We report here the minimum direct gap and ionisation energy of 11 films with (100) faces, each calculated with revTPSS in VASP. Prior to these calculations, all structures were relaxed with PBEsol.

| crystal | crystal structure | film | minimum direct gap (eV) | ionisation energy (eV) |
|---|---|---|---|---|
| In3AsPN(100) | Imm2 | 4.0 Å | 0.45 | 4.69 |
| GePbSeS(100) | Pmn2_1 | 6.1 Å | 0.93 | 4.41 |
| GaIn2As3(100) | I-4m2 | 8.4 Å | 0.99 | 4.89 |
| TiSiO4(100) | Cmmm | 15.6 Å | 1.07 | 7.53 |
| Al2InAs2P(100) | I-4m2 | 8.1 Å | 1.47 | 5.21 |
| Mg2SiSnO6(100) | – | 10 Å, Sn at the surface | 2.51 | 6.35 |
| BaZnSO(100) | Cmcm | 3.9 Å | 2.90 | 4.84 |
| MgTa2O6(100) | P4_2/mnm | 9.5 Å | 3.45 | 8.07 |
| BaHCl(100) | P4/nmm | 10.9 Å | 3.72 | 4.74 |
| TaAlO4(100) | C2/m | 11.6 Å | 4.14 | 7.65 |
| SiO2(100) | P4_12_12 | 5.0 Å | 6.07 | 8.59 |

With few exceptions, the ionisation energy is higher where the minimum direct gap is larger. Exceptions do occur. BaHCl(100) has a larger minimum direct gap than TiSiO4(100) (3.72 eV against 1.07 eV), yet its ionisation energy is lower (4.74 eV against 7.53 eV). Among the crystals listed, the highest ionisation energy is found for SiO2(100), at 8.59 eV, while GePbSeS(100) has the lowest, at 4.41 eV. For the 6 entries that contain oxygen, the mean ionisation energy is 7.17 eV, against 4.79 eV for the others.